The table below lists the electron affinity, ionisation energy, minimum direct gap and mean nearest-neighbour distance of 11 films that contain silver, all calculated with PBEsol in GPAW 26.7.0.

```
crystal          crystal structure                     film  electron affinity (eV)  ionisation energy (eV)  minimum direct gap (eV)  mean nearest-neighbour distance (Å)
SrAgSF(100)                 P4/nmm                    4.0 Å                     3.4                    4.62                     1.22                                2.431
CuAgS(100)                    Cmcm                    5.8 Å                     3.8                    5.45                     1.62                                2.261
LiAgCl2(11-20)                 R3m                    4.0 Å                     3.0                    6.37                     3.34                                2.369
AlAgSeS(010)                    Cc                   12.2 Å                     4.1                    5.81                     1.80                                2.349
K2AgF3(110)                      –  11 Å, Ag at the surface                     4.4                    6.33                     2.39                                2.473
Ag2S(010)                     Cmcm                    3.5 Å                     3.7                    5.80                     2.19                                2.370
NaAgBrCl(11-20)                R3m                    4.1 Å                     3.1                    5.83                     2.69                                2.619
GaAgSeS(010)                    Cc                   12.3 Å                     4.4                    5.75                     1.36                                2.376
CsAgCl2(001)                  Cmcm                   11.1 Å                     2.8                    5.45                     2.69                                2.742
YAgTe2(100)                P-42_1m                   17.3 Å                     4.6                    5.25                     0.63                                2.828
ScAgS2(11-20)                  R3m                    3.7 Å                     3.9                    5.86                     2.04                                2.426
```

The minimum direct gap is largest for LiAgCl2(11-20), at 3.34 eV, and smallest for YAgTe2(100), at 0.63 eV. There is a general tendency for the ionisation energy to be higher where the minimum direct gap is larger, with some exceptions. This does not hold for CsAgCl2(001) and AlAgSeS(010): the minimum direct gap of CsAgCl2(001) is larger (2.69 eV compared with 1.80 eV), but its ionisation energy is lower, 5.45 eV against 5.81 eV.